# Computed density of states near the Fermi level, mean nearest-neighbour distance and density for crystals of space group Pmm2

In the following table, 13 crystals of space group Pmm2 are compared by their density of states near the Fermi level, mean nearest-neighbour distance and density, as calculated with LDA in CP2K. Unlike the other columns, the mean atomic mass is derived from the formula rather than from the calculations.

```
crystal,mean atomic mass (u),DOS within 0.2 eV of the Fermi level (states/eV per atom),mean nearest-neighbour distance (Å),density (g/cm³)
In4As3N,87.3,0.0,2.39,6.059
AlGa3Bi3As,117.3,0.0,2.62,6.869
AlGa3Bi3P,111.8,0.1,2.59,6.737
Si4GeC3,27.6,0.1,1.94,3.498
CdGeI2O2,78.5,0.2,2.27,6.153
B4SbN3,25.9,0.2,1.48,3.308
NiCu5Sn2,76.7,0.3,2.56,9.638
Ge2SnAs,84.7,0.4,2.74,6.895
InBSbP,69.6,0.4,2.19,5.588
MnFeTeSe,79.3,0.5,2.40,6.948
Ni3Cu3Sn2,75.5,0.5,2.54,9.895
Cr2SbIBr2,85.4,0.5,2.55,5.646
FeCuTeSe,81.5,0.8,2.43,6.623
```

There is a general tendency for the mean atomic mass to be higher when the mean nearest-neighbour distance is larger. The tendency does not hold for NiCu5Sn2 and In4As3N: NiCu5Sn2 has the larger mean nearest-neighbour distance of the two, 2.56 Å against 2.39 Å, but its mean atomic mass, 76.7 u, is lower than that of In4As3N, 87.3 u. Values of the mean nearest-neighbour distance extend from 2.74 Å in the case of Ge2SnAs to 1.48 Å in the case of B4SbN3. Calculations of this kind do not show whether all of these crystals can be made, and some of them exist only on paper.